## Calculation of mean nearest-neighbour distance and surface energy for films with (0001) faces

The mean nearest-neighbour distance and surface energy of 8 films with (0001) faces have been calculated with PET-OMat-S, using UPET. The results are collected in the following table.

```
crystal        crystal structure    film  mean nearest-neighbour distance (Å)  surface energy (J/m²)
K3P(0001)               P6_3/mmc  15.2 Å                                 3.36                   0.19
Sc3Cd(0001)             P6_3/mmc  15.6 Å                                 3.12                   1.10
Ag3Au(0001)             P6_3/mmc   9.6 Å                                 2.92                   0.71
CrW4(0001)                  R-3m  13.5 Å                                 2.62                   3.72
TaMo4(0001)                 R-3m   4.6 Å                                 2.48                   2.80
CrSi2(0001)               P6_222  10.6 Å                                 2.42                   1.64
Sr3GaN3(0001)             P6_3/m   8.1 Å                                 2.21                   0.47
GaInO3(0001)                 R-3  19.1 Å                                 2.01                   1.01
```

The mean nearest-neighbour distance does not follow the surface energy in any clear way here. For CrW4(0001) a surface energy of 3.72 J/m² was obtained, the highest in the set, and for K3P(0001) one of 0.19 J/m², the lowest.